Calculations with SCAN, carried out in VASP, yielded the band gap, volume per atom and formation energy of the 11 crystals of space group Pmn2_1 shown in the table. The column of mean atomic mass is taken from the formulae and does not depend on the calculations.

```
crystal    mean atomic mass (u)  band gap (eV)  volume per atom (Å³)  formation energy (eV/atom)
TaNbO5                       51           2.70                13.845                     −3.0246
SnSiO4                       35           2.81                 9.837                     −2.2981
Al2AsP                       40           2.02                21.575                     −0.6634
Ga2AsP                       61           1.14                21.395                     −0.3996
GaAgHg2S4                    88           0.51                23.492                     −0.3846
Al2SbAs                      63           1.05                25.914                     −0.3790
In2AsP                       84           0.44                26.800                     −0.3177
AuPdGe2                     112           0.00                17.301                     −0.2598
AuIrGe2                     134           0.00                16.374                     −0.1643
InBAsP                       58           0.48                18.773                     −0.0675
NbSiSnC                      63           0.00                15.772                      0.1886
```

In most cases, the formation energy is lower where the band gap is larger. The tendency is not followed by InBAsP and AuPdGe2. Although the band gap of InBAsP is larger (0.48 eV against 0.00 eV), its formation energy is higher than that of AuPdGe2 (−0.0675 eV/atom against −0.2598 eV/atom). In the series Al2AsP 2.02 eV, Ga2AsP 1.14 eV, In2AsP 0.44 eV, one element is replaced by the next one down its group, and the band gap falls at each step. It cannot be concluded from these calculations that all of the crystals can be made. Some exist only on paper.